Density and mean nearest-neighbour distance of crystals of space group P-4m2

For 17 crystals of space group P-4m2, density and mean nearest-neighbour distance were calculated with PET-MAD-S 1.6, using UPET. Unlike the other columns, mean atomic mass needs no calculation beyond the formula. Not every crystal here is known to be makeable. Calculations of this kind cannot settle that, and some of these crystals exist only on paper.

| crystal | mean atomic mass (u) | density (g/cm³) | mean nearest-neighbour distance (Å) |
|---|---|---|---|
| BSbN2 | 40.1 | 6.5 | 1.7845 |
| MgZnO2 | 30.4 | 4.3 | 1.9701 |
| CsTiCuN2 | 54.5 | 5.1 | 2.2340 |
| KYCdN2 | 53.7 | 3.9 | 2.4647 |
| Al2SbP | 51.7 | 3.5 | 2.4809 |
| Cu2IBr | 83.5 | 5.6 | 2.5040 |
| ScAlAs2 | 55.4 | 3.6 | 2.5209 |
| Mg2TeS | 52.1 | 3.1 | 2.5668 |
| In4AsP3 | 78.4 | 4.9 | 2.5708 |
| La3Sc3Tl2C2 | 98.4 | 6.9 | 2.5937 |
| ZnPbSe2 | 107.6 | 5.9 | 2.6094 |
| In4As3P | 89.4 | 5.4 | 2.6141 |
| Ba3Zr3Sn2C2 | 94.7 | 6.1 | 2.6424 |
| Nb6AlGa | 81.8 | 7.8 | 2.6618 |
| Al2GaInSb4 | 90.7 | 4.9 | 2.6932 |
| Mg2PbP2 | 63.6 | 4.8 | 2.7060 |
| Mg3CdTe4 | 87.0 | 4.2 | 2.8000 |

The mean nearest-neighbour distance is largest for Mg3CdTe4, at 2.8000 Å, and smallest for BSbN2, at 1.7845 Å. A larger mean nearest-neighbour distance is mostly found in crystals whose mean atomic mass is higher. An exception: La3Sc3Tl2C2 has a higher mean atomic mass than Mg2PbP2 (98.4 u against 63.6 u), while its mean nearest-neighbour distance is smaller (2.5937 Å against 2.7060 Å).